This section reports calculated distance to the site's neighbours, change in volume per atom and gap between filled and empty levels for 9 selenium-doped crystals. All values were obtained with PBEsol as implemented in VASP.

```
crystal    crystal structure                                                                defect  mean distance to neighbours (Å)  change in volume (%)  gap between filled and empty levels (eV)
CsRbCl2               P4/mmm                                            Se-doped, cell of 32 atoms                             3.52                   1.1                                       0.2
LiMgP           half-Heusler                                            Se-doped, cell of 48 atoms                             2.72                   0.4                                       0.0
Sc2S3                   C2/m                                            Se-doped, cell of 30 atoms                             2.66                   0.7                                       0.7
Al3Sb2As                P3m1                                            Se-doped, cell of 36 atoms                             2.56                  -0.9                                       0.0
MgF2                P4_2/mnm     Se-doped, −1% biaxial strain in the (001) plane, cell of 24 atoms                             2.49                   5.7                                       0.4
ZnGaPS                   R3m                                            Se-doped, cell of 28 atoms                             2.45                   1.0                                       1.7
Al2PN                    R3m  Se-doped, −1.5% biaxial strain in the (0001) plane, cell of 28 atoms                             2.38                   0.2                                       0.0
KS                     P-62m                                            Se-doped, cell of 36 atoms                             2.28                   0.7                                       1.3
K3Na3B2S6                P-1                                            Se-doped, cell of 28 atoms                             2.00                   2.2                                       2.5
```

Averaged over the 4 crystals that contain sulfur, the gap between filled and empty levels is 1.6 eV. For the others, the average is 0.1 eV. As a rule, the crystals whose gap between filled and empty levels is larger are also those whose change in volume per atom is larger. The tendency is not without exceptions.

The tendency does not hold for Se-doped ZnGaPS and Se-doped MgF2: with 1.7 eV the gap between filled and empty levels of Se-doped ZnGaPS is larger than the 0.4 eV of Se-doped MgF2, while the change in volume per atom of Se-doped ZnGaPS, 1.0 %, is smaller than that of Se-doped MgF2, 5.7 %. The tendency likewise fails for Se-doped KS relative to Se-doped CsRbCl2. With values of 1.3 eV and 0.2 eV, the gap between filled and empty levels of Se-doped KS is larger, whereas its change in volume per atom (0.7 %) is smaller than that of Se-doped CsRbCl2 (1.1 %).